For 6 crystals of space group I-4m2, the table gives the band gaps as calculated with PBEsol+D3 in SIESTA. All structures here are relaxed beforehand with PBEsol. We obtain the mean atomic mass from the formula alone, not from the calculations.

```
crystal    mean atomic mass (u)  band gap (eV)
AlB2N3                       15           3.02
AlGa2N3                      35           2.49
AlIn2N3                      50           0.62
Zn7Se2S5                     55           2.00
ZnCd2SeS2                    72           1.15
Cd5Te3Se2                   110           0.58
```

- The band gap and the mean atomic mass mostly move in opposite directions in this table.
- Compare Zn7Se2S5 and AlIn2N3. The band gap of Zn7Se2S5 is larger, 2.00 eV against 0.62 eV, but its mean atomic mass is higher: 55 u against 50 u.
- AlB2N3 has the largest band gap in the table, 3.02 eV, and Cd5Te3Se2 has the smallest band gap, 0.58 eV.